For 9 crystals of space group Pm-3m, the volume per atom and density were calculated with LDA, using Quantum ESPRESSO, and are listed below. The mean atomic mass follows from the chemical formula and is not a result of the calculations.

| crystal | volume per atom (Å³) | density (g/cm³) | mean atomic mass (u) |
|---|---|---|---|
| Sb | 28.1 | 7.2 | 122 |
| La4Te3S | 30.2 | 6.7 | 121 |
| MgNi3B | 10.8 | 6.5 | 42 |
| BaB6 | 10.7 | 4.5 | 29 |
| YB6 | 9.5 | 3.9 | 22 |
| CaB6 | 9.8 | 2.5 | 15 |
| Na3ClO | 17.0 | 2.4 | 24 |
| K3ClO | 24.7 | 2.3 | 34 |
| Li3ClO | 10.7 | 2.2 | 14 |

The volume per atom is largest for La4Te3S, at 30.2 Å³, and smallest for YB6, at 9.5 Å³. Crystals with a higher mean atomic mass tend to have a larger volume per atom. Compared with Li3ClO, YB6 has a higher mean atomic mass (22 u against 14 u) but a volume per atom that is smaller (9.5 Å³ against 10.7 Å³). This pair runs against the tendency. The 4 crystals that contain boron have a mean volume per atom of 10.2 Å³, the others a mean of 22.1 Å³.